## Results for crystals that contain aluminium: formation energy, density and mean nearest-neighbour distance

Using UPET at the PET-MAD-S 1.6 level, I obtained the formation energy, density and mean nearest-neighbour distance of 11 crystals that contain aluminium, as listed below. I did not calculate the mean atomic mass. It is fixed by the chemical formula alone.

| crystal | structure | mean atomic mass (u) | formation energy (eV/atom) | density (g/cm³) | mean nearest-neighbour distance (Å) |
|---|---|---|---|---|---|
| AlGa4AsP4 | R3m | 50 | -0.5437 | 4.03 | 2.370 |
| AlGaIn2N4 | Cm | 48 | -0.5430 | 6.03 | 1.965 |
| LiAlF4 | P-43m | 18 | -3.5286 | 2.61 | 1.721 |
| Al3Pd2 | P-3m1 | 59 | -0.7891 | 6.13 | 2.524 |
| Al3InSb2AsP | Pmm2 | 68 | -0.3654 | 4.24 | 2.513 |
| AlGa4As2P3 | R3m | 55 | -0.5246 | 4.28 | 2.383 |
| Al3GaInSb5 | Imm2 | 87 | -0.2445 | 4.77 | 2.690 |
| Al3InAsP3 | Pmm2 | 45 | -0.6027 | 3.38 | 2.414 |
| Al4As3P | R3m | 45 | -0.6401 | 3.38 | 2.425 |
| Al2Ga4Sb3N3 | Pm | 62 | -0.3152 | 5.37 | 2.182 |
| Ti3AlC | Pm-3m | 37 | -0.7026 | 4.19 | 2.256 |

In most cases, the crystal with the higher mean atomic mass also has the higher density. One counterexample is Al3InSb2AsP compared with AlGaIn2N4. Its mean atomic mass is higher (68 u versus 48 u), while its density is lower (4.24 g/cm³ versus 6.03 g/cm³).

The volume per atom explains this. For Al3InSb2AsP it is 26.7 Å³, for AlGaIn2N4 only 13.2 Å³, which outweighs the heavier atoms of Al3InSb2AsP and makes Al3InSb2AsP the less dense crystal. Comparing Al3GaInSb5 with Al3Pd2 gives another exception: although Al3GaInSb5 has the higher mean atomic mass, 87 u against 59 u, its density (4.77 g/cm³) is lower than that of Al3Pd2 (6.13 g/cm³). More room per atom makes Al3GaInSb5 the less dense crystal, even with its heavier atoms: the volume per atom is 30.5 Å³ for Al3GaInSb5 and 15.9 Å³ for Al3Pd2. The mean density is 3.86 g/cm³ among the 5 crystals that contain phosphorus and 4.85 g/cm³ among the others.

Whether all of these crystals can be made is not something these calculations show, and some exist only on paper.